For 8 crystals of two elements, the table reports heat capacity at 300 K and entropy at 298 K. All entries come from PBEsol calculations run in Quantum ESPRESSO 7.5.

```
crystal     structure  isobaric heat capacity at 300 K (J/(K·mol of atoms))  entropy at 298 K (J/(K·mol of atoms))
Rh2P     antifluorite                                                  22.7                                   25.7
HfAl3      Cu3Au type                                                  23.2                                   27.0
AlCu3      Cu3Au type                                                  24.0                                   30.2
SiGe7           P-43m                                                  22.8                                   30.5
TaRh3      Cu3Au type                                                  24.2                                   31.7
LiCd            Fd-3m                                                  24.1                                   35.1
LiI       zinc blende                                                  23.4                                   41.1
SrAg           P4/mmm                                                  26.0                                   51.8
```

- As a rule, though not always, the entries with a higher heat capacity at 300 K also show a higher entropy at 298 K.
- For TaRh3 (heat capacity at 300 K 24.2 J/(K·mol of atoms), entropy at 298 K 31.7 J/(K·mol of atoms)) and LiI (heat capacity at 300 K 23.4 J/(K·mol of atoms), entropy at 298 K 41.1 J/(K·mol of atoms)), the tendency fails: the higher heat capacity at 300 K belongs to TaRh3, yet its entropy at 298 K is lower.
- Values of heat capacity at 300 K range from 22.7 J/(K·mol of atoms) for Rh2P up to 26.0 J/(K·mol of atoms) for SrAg.